**Table of volumes per atom for crystals that contain gallium**

The following table gathers 8 crystals that contain gallium, together with their volumes per atom as calculated at the PBEsol level in VASP. The mean atomic mass in the table is not a result of the calculations, since it follows directly from the chemical formula.

| crystal | structure | volume per atom (Å³) | mean atomic mass (u) |
|---|---|---|---|
| GaN | P6_3/mmc | 11.2 | 41.9 |
| MgGaF5 | Immm | 12.5 | 27.0 |
| Ga2InN3 | Cmmm | 13.0 | 49.4 |
| GaIr | CsCl type | 13.8 | 131.0 |
| GaAs | Cmcm | 19.7 | 72.3 |
| Ga2AsP | Cm | 21.6 | 61.3 |
| GaSb3 | Cu3Au type | 25.1 | 108.8 |
| GaInAs2 | Ima2 | 25.4 | 83.6 |

If you plot the volume per atom against the mean atomic mass, most points follow a rising trend, so a higher mean atomic mass usually means a larger volume per atom. You can see an exception in GaIr and Ga2AsP: GaIr has the higher mean atomic mass of the two, 131.0 u compared with 61.3 u, and still its volume per atom (13.8 Å³) is smaller than that of Ga2AsP (21.6 Å³). The volume per atom is largest for GaInAs2, at 25.4 Å³, and smallest for GaN, at 11.2 Å³.